A table of density and mean nearest-neighbour distance for crystals with the fcc structure

This table collects calculated density and mean nearest-neighbour distance for 11 crystals with the fcc structure, obtained with PBE in GPAW 26.7.0.

```json
[
  {"crystal": "Mo", "density (g/cm³)": 9.959, "mean nearest-neighbour distance (Å)": 2.828},
  {"crystal": "Li", "density (g/cm³)": 0.569, "mean nearest-neighbour distance (Å)": 3.060},
  {"crystal": "Nb", "density (g/cm³)": 8.257, "mean nearest-neighbour distance (Å)": 2.978},
  {"crystal": "Pt", "density (g/cm³)": 20.723, "mean nearest-neighbour distance (Å)": 2.807},
  {"crystal": "Cd", "density (g/cm³)": 8.280, "mean nearest-neighbour distance (Å)": 3.171},
  {"crystal": "Ti", "density (g/cm³)": 4.584, "mean nearest-neighbour distance (Å)": 2.905},
  {"crystal": "Y", "density (g/cm³)": 4.560, "mean nearest-neighbour distance (Å)": 3.577},
  {"crystal": "Sc", "density (g/cm³)": 3.034, "mean nearest-neighbour distance (Å)": 3.265},
  {"crystal": "Au", "density (g/cm³)": 17.986, "mean nearest-neighbour distance (Å)": 2.952},
  {"crystal": "Re", "density (g/cm³)": 20.655, "mean nearest-neighbour distance (Å)": 2.766},
  {"crystal": "Ta", "density (g/cm³)": 15.944, "mean nearest-neighbour distance (Å)": 2.987}
]
```

The density and the mean nearest-neighbour distance tend to move in opposite directions: a higher density usually goes with a smaller mean nearest-neighbour distance. Ta goes against this tendency: its density is higher than that of Ti (15.944 g/cm³ against 4.584 g/cm³), yet its mean nearest-neighbour distance is larger (2.987 Å against 2.905 Å). Although Ti and Y are close in density (4.584 g/cm³ against 4.560 g/cm³), their mean nearest-neighbour distances are clearly apart: 2.905 Å for Ti and 3.577 Å for Y. Among these crystals, the mean nearest-neighbour distance is largest for Y (3.577 Å) and smallest for Re (2.766 Å).